Below are 18 indium-doped crystals with their density of states near the Fermi level and substitution energy, each calculated in CP2K 2026.2 using PBE.

| crystal | crystal structure | defect | DOS within 0.4 eV of the Fermi level (states/eV per atom) | substitution energy (eV) |
|---|---|---|---|---|
| Nb3W | Fm-3m | In-doped, cell of 32 atoms | 0.97 | 0.238 |
| LaNi2SiSn | I4mm | In-doped, cell of 25 atoms | 0.67 | 0.466 |
| LiZnFe2As2 | P4mm | In-doped, cell of 24 atoms | 0.64 | 1.638 |
| PdIrGe | P4/nmm | In-doped, cell of 24 atoms | 0.51 | -0.286 |
| LuRu2Si2 | I4/mmm | In-doped, cell of 25 atoms | 0.50 | 2.735 |
| CoNiRuGe6 | P3m1 | In-doped, cell of 36 atoms | 0.43 | -0.179 |
| ReMoTe2S2 | Imm2 | In-doped, cell of 24 atoms | 0.41 | 1.126 |
| LiCuPd2 | Heusler | In-doped, cell of 32 atoms | 0.38 | -0.616 |
| HfNbO4 | P-4m2 | In-doped, cell of 24 atoms | 0.37 | 4.602 |
| ZnAl4Pd | I222 | In-doped, −1.2% biaxial strain in the (100) plane, cell of 24 atoms | 0.34 | 1.431 |
| WMoTe4 | – | In-doped, sheet, cell of 36 atoms | 0.33 | 1.866 |
| TaSiC2 | P6_3mc | In-doped, cell of 32 atoms | 0.31 | 1.785 |
| SrZnPdSi2 | I-4m2 | In-doped, cell of 25 atoms | 0.31 | 0.483 |
| Mg3ZnN | Pm-3m | In-doped, cell of 35 atoms | 0.30 | -0.061 |
| NiPdSi2 | Pmn2_1 | In-doped, cell of 32 atoms | 0.30 | 0.720 |
| BaSrSi4 | P-3m1 | In-doped, cell of 24 atoms | 0.28 | 0.239 |
| LiTlPd2 | I4/mmm | In-doped, cell of 32 atoms | 0.28 | -0.837 |
| Si3Ge4Sn | R3m | In-doped, cell of 32 atoms | 0.08 | 0.102 |

No clear trend links density of states near the Fermi level to substitution energy in this table. Averaged over the 3 crystals that contain germanium, the substitution energy is -0.121 eV. The others average 1.054 eV. The substitution energy ranges from -0.837 eV for In-doped LiTlPd2 to 4.602 eV for In-doped HfNbO4. The defects are neutral. Their energies refer to atoms exchanged with the pure elements.